**Table of point defects in crystals that contain oxygen with maximum atomic spin moment and maximum gap near the Fermi level**

Each row of the table is one of 9 point defects in crystals that contain oxygen. The columns give the maximum atomic spin moment and maximum gap near the Fermi level. These are results of RPBE calculations in VASP. Structure relaxation was done separately, with PBEsol.

| crystal | crystal structure | defect | max. spin moment of an atom (μB) | max. gap near the Fermi level (eV) |
|---|---|---|---|---|
| ScAlO3 | R3 | Ti-doped, cell of 40 atoms | 0.76 | 3.78 |
| Al3InO6 | R3 | In vacancy, cell of 39 atoms | 0.42 | 3.77 |
| CaSiSnO5 | C2/c | Ga-doped, cell of 32 atoms | 0.17 | 3.40 |
| ZrHf2TiO8 | Pm | Ta-doped, cell of 24 atoms | 0.52 | 3.17 |
| Na3SbO3 | I-43m | Sb vacancy, cell of 27 atoms | 0.60 | 2.36 |
| GeO2 | P4_12_12 | N-doped, cell of 24 atoms | 0.59 | 1.84 |
| ScGa2InO6 | R3 | Pb-doped, cell of 40 atoms | 0.24 | 1.57 |
| SnSiO4 | I-4 | 12.5% F | 0.45 | 1.54 |
| Ta3NbO10 | Amm2 | Ta vacancy (site 1 of 3), cell of 27 atoms | 0.96 | 1.25 |

Sort the crystals by maximum atomic spin moment. The maximum gap near the Fermi level then follows no clear trend. No crystal in the table has a maximum gap near the Fermi level above that of Ti-doped ScAlO3, which is 3.78 eV. No crystal has one below that of the Ta vacancy in Ta3NbO10, which is 1.25 eV.